Calculated effective hole mass and elastic constant C11 of crystals of three elements

For 14 crystals of three elements I computed the effective hole mass and elastic constant C11 with PBE in GPAW. The table gives the results.

```
crystal                     hole mass (mₑ)  C11 (GPa)
CsPbCl3 (cubic perovskite)           0.217         50
Si3SnC4 (P-43m)                      0.598        323
CsInI2 (P-3m1)                       1.277         14
Si4SnC5 (P3m1)                       0.603        407
LiGaS2 (I-42d)                       0.588         64
Tl2SiF6 (Fm-3m)                      1.222         27
Ba4Se3S (Pm-3m)                      0.484         83
ScInN2 (P3m1)                        0.422        214
La2Se2S (P-6m2)                      0.444         73
Cs2HI (P4/mbm)                       3.519         16
Rb4Br3Cl (Pm-3m)                     1.587         28
K2HCl (R-3m)                         4.989         25
BeSiAs2 (I-42d)                      0.211        133
NaLiSe (half-Heusler)                0.709         53
```

The largest effective hole mass I found is that of K2HCl (4.989 mₑ). The smallest effective hole mass is that of BeSiAs2 (0.211 mₑ). As a tendency, the crystals whose elastic constant C11 is higher have a smaller effective hole mass. Compared with CsPbCl3, Si4SnC5 has a higher elastic constant C11 (407 GPa against 50 GPa) and still an effective hole mass that is larger (0.603 mₑ against 0.217 mₑ). Taking the 3 crystals that contain chlorine separately, I get a mean effective hole mass of 2.264 mₑ. The other crystals average 0.916 mₑ.